Here we report calculated bulk modulus, Poisson's ratio, elastic constant C11 and shear modulus for 12 crystals of three elements. All values come from PBEsol calculations run in VASP.

```
crystal,structure,bulk modulus (GPa),Poisson's ratio,C11 (GPa),shear modulus (GPa)
MgSc3B8,P6/mmm,188.27,0.1344,491.68,182
Ge2SeS,P4/mmm,69.15,0.2056,134.23,50
BSbO4,I-4,34.94,0.2533,78.45,21
Mo2AsP,P-6m2,219.44,0.2547,325.77,129
ReTeS,F-43m,82.17,0.2639,135.09,46
Ga2InSb3,I-4m2,48.33,0.2724,86.06,26
Ti2Al3Co,P4mm,127.32,0.3396,190.90,46
Mg2ZnTe3,I-4m2,40.40,0.3406,64.57,14
HfCdN2,P3m1,183.74,0.3459,332.00,63
CaCS3,R-3c,39.08,0.3619,68.93,12
Hg2SeS,P3m1,54.74,0.3779,75.16,15
MgSiAs2,P3m1,53.63,0.4047,63.78,11
```

Of all the entries, MgSiAs2 reaches the highest Poisson's ratio (0.4047), while MgSc3B8 has the lowest Poisson's ratio (0.1344). The Poisson's ratio and the shear modulus largely run against each other here: a higher Poisson's ratio usually comes with a lower shear modulus. One exception is given by HfCdN2 and BSbO4: the Poisson's ratio is higher for HfCdN2 (0.3459) than for BSbO4 (0.2533), while the shear modulus is higher for HfCdN2 (63 GPa) than for BSbO4 (21 GPa). BSbO4 and Mo2AsP have almost the same Poisson's ratio (0.2533 and 0.2547) but a clearly different shear modulus: 21 GPa against 129 GPa.